### Comparing densities of states near the Fermi level in crystals that contain silicon

The table below collects the densities of states near the Fermi level for 8 crystals that contain silicon, computed with HSE06 in the unnamed plane-wave code. One thing to keep in mind is that the structures were relaxed beforehand with a different method, r2SCAN. The mean atomic mass column isn't a calculated result, since it simply follows from the formula.

| crystal | DOS within 0.2 eV of the Fermi level (states/eV per atom) | mean atomic mass (u) |
|---|---|---|
| Hf2Si (I4/mcm) | 0.265 | 128.4 |
| Ti2TaSi6 (C222) | 0.228 | 49.5 |
| ZrPdSi (P-62m) | 0.307 | 75.2 |
| HfTi2WSi4 (Pmm2) | 0.367 | 71.3 |
| Ti2VMoSi4 (Pmm2) | 0.413 | 44.4 |
| Ti2TaMoSi4 (Pmm2) | 0.365 | 60.6 |
| Ti2NbMoSi4 (Pmm2) | 0.433 | 49.6 |
| TiSiGe (F222) | 0.280 | 49.5 |

Knowing the mean atomic mass of one of these crystals wouldn't let us guess its density of states near the Fermi level with any confidence.